# Point defects in crystals that contain indium and their calculated change in volume per atom, maximum gap near the Fermi level and distance to the site's neighbours

The following table holds calculated values. It gives the change in volume per atom, maximum gap near the Fermi level and distance to the site's neighbours for 11 point defects in crystals that contain indium. The calculations used PBE in the unnamed plane-wave code.

```
crystal,crystal structure,defect,change in volume (%),max. gap near the Fermi level (eV),mean distance to neighbours (Å)
Ga5In2As2P5,R3m,16.7% Se,1.1,0.24,2.59
InCuPI,I2_12_12_1,12.5% Zn,1.1,0.27,2.35
Ga2In2AsP3,Cmm2,"S-doped, cell of 32 atoms",0.4,0.35,2.58
Sc4In3N7,C2/m,16.7% Pb,2.2,0.81,2.44
ScAlGa2In2N6,Cm,"Se-doped, cell of 36 atoms",4.1,1.03,2.56
BaSrIn2O5,Cc,"La-doped, cell of 36 atoms",-0.3,1.05,2.67
YScInN3,P3m1,"Hf-doped, cell of 24 atoms",-1.8,1.06,2.28
Ga3InO6,Cm,16.7% Si,0.8,1.61,1.67
Sc3In2N5,C2/m,12.5% Cd,0.2,1.64,2.39
AlGa2InO6,Cm,"Si-doped, cell of 30 atoms",0.5,2.04,1.67
Al2GaInO6,Cm,25% Cd,0.2,2.38,2.25
```

- In maximum gap near the Fermi level, Ga3InO6 with 16.7% Si and Sc3In2N5 with 12.5% Cd hardly differ (1.61 eV and 1.64 eV). In distance to the site's neighbours they differ clearly (1.67 Å and 2.39 Å).
- Crystals with a larger maximum gap near the Fermi level mostly have a smaller distance to the site's neighbours.
- La-doped BaSrIn2O5 and InCuPI with 12.5% Zn form an exception. La-doped BaSrIn2O5 has the larger maximum gap near the Fermi level of the two, with 1.05 eV against 0.27 eV. Its distance to the site's neighbours, however, is larger, with 2.67 Å against 2.35 Å.
- Consider the 4 crystals that contain oxygen. Their distance to the site's neighbours has a mean of 2.06 Å. The other crystals have a mean distance to the site's neighbours of 2.46 Å.